## Computed elastic constant C11 and formation energy across a set of crystals of three elements

All values of elastic constant C11 and formation energy in this table come from r2SCAN+rVV10 calculations performed with the unnamed plane-wave code on 7 crystals of three elements.

```json
[
  {"crystal": "La2Zr2O7", "structure": "Fd-3m", "C11 (GPa)": 286, "formation energy (eV/atom)": -3.8572},
  {"crystal": "MgTiO3", "structure": "R3c", "C11 (GPa)": 340, "formation energy (eV/atom)": -3.2766},
  {"crystal": "MgPbO3", "structure": "R3c", "C11 (GPa)": 257, "formation energy (eV/atom)": -1.8548},
  {"crystal": "ZrMoS4", "structure": "P-6m2", "C11 (GPa)": 169, "formation energy (eV/atom)": -1.2654},
  {"crystal": "Sc4GeTe7", "structure": "P-3m1", "C11 (GPa)": 79, "formation energy (eV/atom)": -1.1562},
  {"crystal": "PtSnS4", "structure": "P-3m1", "C11 (GPa)": 170, "formation energy (eV/atom)": -0.5494},
  {"crystal": "Mo3Te5Se", "structure": "R3", "C11 (GPa)": 132, "formation energy (eV/atom)": -0.2796}
]
```

There is a general tendency for the formation energy to be lower where the elastic constant C11 is higher. This does not hold for MgTiO3 compared with La2Zr2O7. With a higher elastic constant C11, 340 GPa versus 286 GPa, MgTiO3 nonetheless has a higher formation energy, −3.2766 eV/atom versus −3.8572 eV/atom. Of all entries, Sc4GeTe7 has the lowest elastic constant C11 at 79 GPa, whereas MgTiO3 reaches 340 GPa, the highest elastic constant C11 listed.